**Net spin moment per atom, density of states near the Fermi level and degree of spin polarisation near the Fermi level across crystals that contain strontium**

We now look at 10 crystals that contain strontium. Their net spin moment per atom, density of states near the Fermi level and degree of spin polarisation near the Fermi level, as given below, come from PBEsol calculations carried out in the unnamed plane-wave code.

| crystal | structure | net moment per atom (μB) | DOS within 0.2 eV of the Fermi level (states/eV per atom) | degree of spin polarisation (%) |
|---|---|---|---|---|
| Sr2FeBiO6 | Fm-3m | 0.29 | 0.27 | 89.7 |
| Sr2TiFeO6 | Fm-3m | 0.20 | 0.31 | 99.6 |
| SrCuO2 | Cmcm | 0.04 | 0.73 | 0.8 |
| Sr2ReGeO6 | P-3m1 | 0.27 | 0.24 | 42.8 |
| Sr2FeRuO6 | Fm-3m | 0.60 | 0.46 | 30.0 |
| Ba2SrRuS6 | R-3 | 0.28 | 0.98 | 11.5 |
| Sr2VO4 | I4/mmm | 0.12 | 0.32 | 81.8 |
| Sr2ZrRuO6 | P4/mmm | 0.18 | 0.35 | 4.1 |
| SrMnTeO | Cmcm | 0.93 | 0.33 | 21.3 |
| Sr2CoCu2S2O2 | I4/mmm | 0.20 | 0.37 | 66.1 |

The highest density of states near the Fermi level in the table belongs to Ba2SrRuS6 (0.98 states/eV per atom). The lowest density of states near the Fermi level belongs to Sr2ReGeO6 (0.24 states/eV per atom). Crystals with a higher degree of spin polarisation near the Fermi level mostly have a lower density of states near the Fermi level, although this is a tendency rather than a strict rule. An exception appears with Sr2TiFeO6 and Sr2ReGeO6. The density of states near the Fermi level of Sr2TiFeO6 is higher (0.31 states/eV per atom, against 0.24 states/eV per atom for Sr2ReGeO6), even though Sr2TiFeO6 has the higher degree of spin polarisation near the Fermi level (99.6 %, against 42.8 %). Likewise, Sr2FeRuO6 and Sr2ZrRuO6 do not follow the tendency. With 30.0 %, the degree of spin polarisation near the Fermi level of Sr2FeRuO6 is higher than the 4.1 % of Sr2ZrRuO6, but its density of states near the Fermi level of 0.46 states/eV per atom is higher than the 0.35 states/eV per atom found for Sr2ZrRuO6. For the 3 crystals that contain ruthenium, the mean density of states near the Fermi level comes to 0.60 states/eV per atom. The remaining crystals average 0.37 states/eV per atom.